# Minimum direct gap, effective hole mass, volume per atom and density for a set of crystals of space group P-4m2

So far, 10 crystals of space group P-4m2 have been calculated with LDA in GPAW, and their minimum direct gap, effective hole mass, volume per atom and density are listed in the table.

```
crystal      minimum direct gap (eV)  hole mass (mₑ)  volume per atom (Å³)  density (g/cm³)
InAlSb2                         0.61           0.093                  30.6            5.226
CsNaMgSe2                       1.61           1.152                  30.5            3.678
Al3InSb4                        1.05           0.146                  29.5            4.810
Al3CuAs2Te2                     0.76           0.262                  24.1            4.724
AlGa2InAs4                      0.43           0.080                  23.5            5.130
GaAlP2                          1.54           0.282                  20.1            3.279
ZnBeS2                          2.95           0.422                  16.1            3.573
B2SbP                           0.73           0.244                  14.1            5.141
ScTaO4                          2.90           1.178                  10.0            7.985
GaBN2                           3.45           0.544                   8.4            5.384
```

As a rule, a larger effective hole mass goes along with a larger minimum direct gap in this table. The trend does not hold for CsNaMgSe2 and ZnBeS2. Although CsNaMgSe2 has the larger effective hole mass (1.152 mₑ against 0.422 mₑ), its minimum direct gap is smaller: 1.61 eV against 2.95 eV. The largest effective hole mass in the table belongs to ScTaO4, at 1.178 mₑ, and the smallest to AlGa2InAs4, at 0.080 mₑ. Averaged over the 5 crystals that contain aluminium, the effective hole mass is 0.173 mₑ, compared with 0.708 mₑ for all others.

Volumes from LDA are usually slightly smaller than measured ones, which makes the densities slightly too high. Calculations of this kind do not show whether all of these crystals can be made, and some exist only on paper.